Computed mean nearest-neighbour distance and density of states near the Fermi level of crystals that contain thallium

For 10 crystals that contain thallium, the table gives the mean nearest-neighbour distance and density of states near the Fermi level. The values come from calculations with r2SCAN, carried out in the unnamed code. The mean atomic mass is not a result of the calculations. It follows directly from the formula.

| crystal | mean atomic mass (u) | mean nearest-neighbour distance (Å) | DOS within 0.2 eV of the Fermi level (states/eV per atom) |
|---|---|---|---|
| ZnTlAsSe (R3m) | 105.9 | 2.519 | 0.02 |
| NaIn2TlC2 (P-6m2) | 80.2 | 2.521 | 0.24 |
| CeTl3F6 (Fm-3m) | 86.7 | 2.529 | 0.37 |
| Tl4Bi3Sb (I4/mmm) | 195.8 | 3.387 | 0.43 |
| Mg2TlCd (F-43m) | 91.3 | 3.124 | 0.44 |
| Al2Tl2CoAu (R-3m) | 119.8 | 2.569 | 0.51 |
| TlBi (CsCl type) | 206.7 | 3.426 | 0.59 |
| TlAs (CsCl type) | 139.7 | 3.163 | 0.63 |
| La2MgTlAg4 (P4/mmm) | 117.2 | 3.115 | 0.69 |
| Ba4TlCdSn2 (R-3m) | 137.9 | 3.656 | 0.69 |

As a rule, a higher density of states near the Fermi level goes with a larger mean nearest-neighbour distance, though the rule need not hold for every pair. Compare La2MgTlAg4 with Tl4Bi3Sb. The density of states near the Fermi level is 0.69 states/eV per atom for La2MgTlAg4 and 0.43 states/eV per atom for Tl4Bi3Sb. The mean nearest-neighbour distance, however, is 3.115 Å for La2MgTlAg4 and 3.387 Å for Tl4Bi3Sb, so it is smaller for La2MgTlAg4.

A calculation of this kind does not prove that a crystal can be made. Some of the crystals here exist only on paper.